# Crystals of three elements, with calculated cohesive energies

Calculated data: cohesive energies of 11 crystals of three elements. Method: r2SCAN+rVV10. Program: the unnamed code. The mean atomic mass is given for reference. It follows directly from the formula.

```
crystal                 cohesive energy (eV/atom)  mean atomic mass (u)
ScOF (P2_1/c)                                6.78                    27
HfSiO4 (I4_1/amd)                            7.33                    45
TiSeS (P3m1)                                 4.98                    53
ZnSnN2 (Pna2_1)                              3.84                    53
MoSeS (P-3m1)                                4.78                    69
SnSeS (P3m1)                                 3.55                    77
CsGeBr3 (Pm-3m)                              3.09                    89
LiInTe2 (chalcopyrite)                       3.07                    94
WSeS (P-3m1)                                 5.48                    98
Ge2Sb2Te5 (Cm)                               2.96                   114
GeSb2Te4 (R-3m)                              2.79                   118
```

There is a tendency here. Crystals with a higher cohesive energy usually have a lower mean atomic mass. Compare WSeS with ZnSnN2. WSeS has the higher cohesive energy (5.48 eV/atom against 3.84 eV/atom), but its mean atomic mass is higher (98 u against 53 u). Mean cohesive energy: 2.94 eV/atom for the 3 crystals that contain tellurium, 4.98 eV/atom for the rest.